Calculated density and mean nearest-neighbour distance of crystals of three elements

We report here the density and mean nearest-neighbour distance of 9 crystals of three elements, each calculated with PBE in VASP 6.6.1.

| crystal | density (g/cm³) | mean nearest-neighbour distance (Å) |
|---|---|---|
| Ga3AsP2 (P4mm) | 5.16 | 2.49 |
| ZrHf5N4 (Pm) | 12.27 | 2.27 |
| Zr3HfS8 (P1) | 4.73 | 2.54 |
| Si4GeSn2 (R3m) | 4.03 | 2.47 |
| Ga3InN4 (C2/m) | 7.22 | 2.11 |
| V4P2C (P-62m) | 5.56 | 2.13 |
| Y2GaH9 (P-3m1) | 2.24 | 1.90 |
| La2Zr2O7 (Fd-3m) | 5.94 | 2.18 |
| NaBiTe2 (P4/mmm) | 6.24 | 3.12 |

Of all entries, ZrHf5N4 has the highest density (12.27 g/cm³) and Y2GaH9 the lowest (2.24 g/cm³). Within this set, the mean nearest-neighbour distance shows no evident dependence on the density.